The following table contains Poisson's ratio, Young's modulus and elastic constant C11 for 20 crystals that contain sulfur. The values were calculated with VASP at the r2SCAN+D3(BJ) level.

```json
[
  {"crystal": "SiS2 (CdI2 type)", "Poisson's ratio": 0.214, "Young's modulus (GPa)": 83.10, "C11 (GPa)": 218.40},
  {"crystal": "Ga4TeSeS2 (P3m1)", "Poisson's ratio": 0.243, "Young's modulus (GPa)": 50.00, "C11 (GPa)": 105.53},
  {"crystal": "ZrS2 (CdI2 type)", "Poisson's ratio": 0.222, "Young's modulus (GPa)": 63.96, "C11 (GPa)": 143.82},
  {"crystal": "CS2 (rutile)", "Poisson's ratio": 0.339, "Young's modulus (GPa)": 5.58, "C11 (GPa)": 6.42},
  {"crystal": "CdHgS2 (P-4m2)", "Poisson's ratio": 0.388, "Young's modulus (GPa)": 41.85, "C11 (GPa)": 88.94},
  {"crystal": "SnSeS (P3m1)", "Poisson's ratio": 0.242, "Young's modulus (GPa)": 53.31, "C11 (GPa)": 124.11},
  {"crystal": "WTeS (P6_3mc)", "Poisson's ratio": 0.195, "Young's modulus (GPa)": 100.66, "C11 (GPa)": 194.51},
  {"crystal": "HfS2 (CdI2 type)", "Poisson's ratio": 0.217, "Young's modulus (GPa)": 67.21, "C11 (GPa)": 155.56},
  {"crystal": "Zr2Se3S (P-3m1)", "Poisson's ratio": 0.218, "Young's modulus (GPa)": 59.01, "C11 (GPa)": 124.24},
  {"crystal": "TaS2 (CdI2 type)", "Poisson's ratio": 0.216, "Young's modulus (GPa)": 85.39, "C11 (GPa)": 181.69},
  {"crystal": "ZrSi3S8 (P-3m1)", "Poisson's ratio": 0.238, "Young's modulus (GPa)": 67.30, "C11 (GPa)": 168.05},
  {"crystal": "GaInS2 (P-6m2)", "Poisson's ratio": 0.258, "Young's modulus (GPa)": 48.50, "C11 (GPa)": 96.72},
  {"crystal": "TiS2 (CdI2 type)", "Poisson's ratio": 0.207, "Young's modulus (GPa)": 78.05, "C11 (GPa)": 158.02},
  {"crystal": "TiSeS (P3m1)", "Poisson's ratio": 0.218, "Young's modulus (GPa)": 68.85, "C11 (GPa)": 135.29},
  {"crystal": "ZrSeS (P3m1)", "Poisson's ratio": 0.222, "Young's modulus (GPa)": 60.40, "C11 (GPa)": 129.72},
  {"crystal": "Zr2SeS3 (P-3m1)", "Poisson's ratio": 0.222, "Young's modulus (GPa)": 61.45, "C11 (GPa)": 136.60},
  {"crystal": "TiSeS (P-3m1)", "Poisson's ratio": 0.212, "Young's modulus (GPa)": 70.64, "C11 (GPa)": 136.68},
  {"crystal": "HfSeS (P3m1)", "Poisson's ratio": 0.217, "Young's modulus (GPa)": 63.08, "C11 (GPa)": 140.80},
  {"crystal": "HfTiS4 (P3m1)", "Poisson's ratio": 0.245, "Young's modulus (GPa)": 62.54, "C11 (GPa)": 153.22},
  {"crystal": "TaMoS4 (P-6m2)", "Poisson's ratio": 0.253, "Young's modulus (GPa)": 87.63, "C11 (GPa)": 218.39}
]
```

Where the Poisson's ratio is higher, the Young's modulus is, as a rule, lower. This tendency is not followed by TaMoS4 and HfSeS. Although TaMoS4 has the higher Poisson's ratio (0.253 against 0.217), its Young's modulus is higher (87.63 GPa against 63.08 GPa). Along TiS2 0.207, ZrS2 0.222, HfS2 0.217, where only one element changes down a group of the periodic table, the Poisson's ratio neither rises nor falls consistently.